Using the unnamed code with PBE, we calculated the Young's modulus, bulk modulus and density for 11 crystals that contain silicon. The table shows what came out.

| crystal | structure | Young's modulus (GPa) | bulk modulus (GPa) | density (g/cm³) |
|---|---|---|---|---|
| Si4GeSn3 | Fmm2 | 94.3 | 58.5 | 4.3 |
| Si10SnC | Cm | 140.4 | 88.0 | 2.9 |
| Ti2CoNiSi2 | P2_1/m | 255.9 | 177.7 | 5.7 |
| Mg4SiSn3As8 | P3m1 | 45.7 | 44.4 | 4.1 |
| WSiGe | Pmmn | 370.6 | 193.2 | 10.8 |
| Si2GeSn3C6 | Cm | 267.4 | 151.9 | 5.6 |
| SiGe2Pb3C6 | P31m | 213.0 | 122.1 | 8.0 |
| Si3Sn5 | P-43m | 76.7 | 48.8 | 4.7 |
| Si4GeSn3 | P-43m | 97.5 | 58.6 | 4.3 |
| SiGe3Sn2N8 | R-3m | 311.6 | 201.4 | 6.4 |
| HfSiGeSnO8 | Cmm2 | 289.2 | 212.4 | 6.8 |

Of the crystals in the table, WSiGe has the highest density, at 10.8 g/cm³, and Si10SnC has the lowest density, at 2.9 g/cm³. Crystals with a higher density mostly have a higher Young's modulus as well. Not every pair fits. Si3Sn5 has a density of 4.7 g/cm³ and Si10SnC one of 2.9 g/cm³, so the density of Si3Sn5 is higher, but the Young's modulus of Si3Sn5 is lower: 76.7 GPa, compared with 140.4 GPa for Si10SnC. Among the crystals that contain tin, 8 in all, the mean density is 4.9 g/cm³, while the remaining crystals average 8.2 g/cm³.